### Calculated net spin moment per atom and formation energy of crystals of space group R-3m

I ran PBE+U calculations in VASP 6.6.1 for 12 crystals of space group R-3m, and the table below gives the net spin moment per atom and formation energy that came out of them.

```
crystal,net moment per atom (μB),formation energy (eV/atom)
Eu2Mn5Al12,0.231,-0.229
LiGd4Sn15,0.000,-0.359
NaFe5O8,0.357,-1.707
V3Mn2Sb3O14,0.455,-2.020
SrCr3NiO8,0.615,-2.098
BaCr2Mo2O11,0.000,-2.124
Nb3Cr2Sb3O14,0.273,-2.195
Cs4Ni3PbF12,0.300,-2.690
Ba4VRe2O12,0.158,-2.778
Cs2Mn3PbF12,0.722,-2.901
Cs4MgFe3F12,0.200,-2.944
Cs2Mn3SnF12,0.278,-2.988
```

I looked for a link between the formation energy and the net spin moment per atom, but within this table there is none that stands out. For SrCr3NiO8 and BaCr2Mo2O11 the formation energy is nearly the same, -2.098 eV/atom against -2.124 eV/atom, whereas the net spin moment per atom differs markedly, 0.615 μB against 0.000 μB.